# Band gaps of crystals that contain bismuth

Below are band gaps for 9 crystals that contain bismuth. These are calculated values, obtained with GLLB-SC in GPAW. The geometries used here come from a prior PBE relaxation. The mean atomic mass needs no calculation. It is fixed by the formula.

```
crystal,mean atomic mass (u),band gap (eV)
BiSbTe3 (Cc),142.71,0.625
AgBiSe2 (R-3m),118.70,0.857
Na3Li3Bi2 (P3m1),63.47,0.961
GaIn2BiSe6 (R3),98.22,1.350
Bi2TeS2 (I4_1md),121.94,2.658
Li2NbBiO6 (R-3),41.18,2.809
KBiS2 (R-3m),78.05,2.844
Ga2InBiO6 (R3),55.92,3.348
Ti3Bi4O12 (C2/m),61.66,3.844
```

In most cases, the crystal with the higher mean atomic mass has the smaller band gap. An exception: Bi2TeS2 has a higher mean atomic mass than Na3Li3Bi2 (121.94 u against 63.47 u), yet its band gap of 2.658 eV is larger than the 0.961 eV of Na3Li3Bi2.